This table covers 17 crystals of four elements. Listed are minimum direct gap, minimum optical phonon frequency, maximum zone-centre phonon frequency without LO shift and volume per atom, calculated at the r2SCAN level with VASP.

```
crystal	structure	minimum direct gap (eV)	min. optical phonon at Γ (cm⁻¹)	max. phonon at Γ, no LO shift (cm⁻¹)	volume per atom (Å³)
ZrCdCu2Se4	I-42m	1.09	44.09	266.58	24.6
Al3Ga2InP6	Pm	1.85	66.04	446.69	21.2
AlInCO	P6_3mc	0.71	80.28	817.10	12.3
Al4SbAs2P	P-42m	0.95	92.96	400.61	23.8
YSc2InN4	C2/m	1.63	121.75	608.54	12.6
Y2ScAlN4	P4mm	0.64	-282.62	816.68	12.6
K2PtI3Br	Amm2	1.37	32.13	200.80	40.1
Al2InBP4	P3m1	0.39	57.01	694.63	19.5
Al3Ga2As3P2	R3m	1.71	53.93	443.90	21.8
Al4SbAs2P	P3m1	0.93	48.68	437.35	23.8
AlGa2SbAs2	Imm2	0.84	63.15	362.10	24.9
AlGaIn2As4	P-42m	0.74	56.10	338.92	25.5
InCdAsS	R3m	0.52	42.47	273.00	27.1
B4Sb2AsP	P3m1	0.80	83.80	747.90	15.4
RbMg2AsSe	I-4m2	1.10	35.41	328.66	32.0
SrTi2SnO6	P4mm	2.50	-113.53	830.90	12.4
YScInN3	I4mm	1.09	117.05	590.84	13.0
```

- At the top of the maximum zone-centre phonon frequency without LO shift range is SrTi2SnO6 with 830.90 cm⁻¹. At the bottom is K2PtI3Br with 200.80 cm⁻¹.
- Crystals with a higher maximum zone-centre phonon frequency without LO shift mostly have a smaller volume per atom.
- Al2InBP4 and YScInN3 do not fit this pattern. Maximum zone-centre phonon frequency without LO shift is higher for Al2InBP4 (694.63 cm⁻¹ against 590.84 cm⁻¹), while its volume per atom is larger (19.5 Å³ against 13.0 Å³).
- Of the crystals, 3 contain yttrium. Their maximum zone-centre phonon frequency without LO shift averages 672.02 cm⁻¹, against 470.65 cm⁻¹ for the remainder.

Where a phonon frequency in the table is negative, the mode is imaginary, and the structure is unstable in this form. These calculations do not show whether all of these crystals can be made. Some exist only on paper.